**Table of mean nearest-neighbour distance, refractive index and minimum direct gap for crystals that contain oxygen**

Here we give the mean nearest-neighbour distance, refractive index and minimum direct gap of 6 crystals that contain oxygen. The values come from PBEsol calculations in Quantum ESPRESSO 7.5.

| crystal | structure | mean nearest-neighbour distance (Å) | long-wavelength refractive index | minimum direct gap (eV) |
|---|---|---|---|---|
| ZrTiO4 | I4_1/a | 1.894 | 2.46 | 3.32 |
| AlTlO2 | Fd-3m | 2.129 | 2.33 | 2.41 |
| Ba2TiSnO6 | Amm2 | 2.121 | 2.26 | 2.63 |
| ZrGe2SnO6 | R3m | 2.001 | 2.23 | 2.67 |
| LaAlO3 | P6_3/mmc | 1.966 | 2.02 | 3.36 |
| Ti2GeO6 | C222 | 1.768 | 1.80 | 3.79 |

Crystals with a larger minimum direct gap mostly have a smaller mean nearest-neighbour distance. There are exceptions. Compare LaAlO3 and ZrTiO4: minimum direct gap 3.36 eV and 3.32 eV, mean nearest-neighbour distance 1.966 Å and 1.894 Å. Here the crystal with the larger minimum direct gap has the larger mean nearest-neighbour distance, against the trend.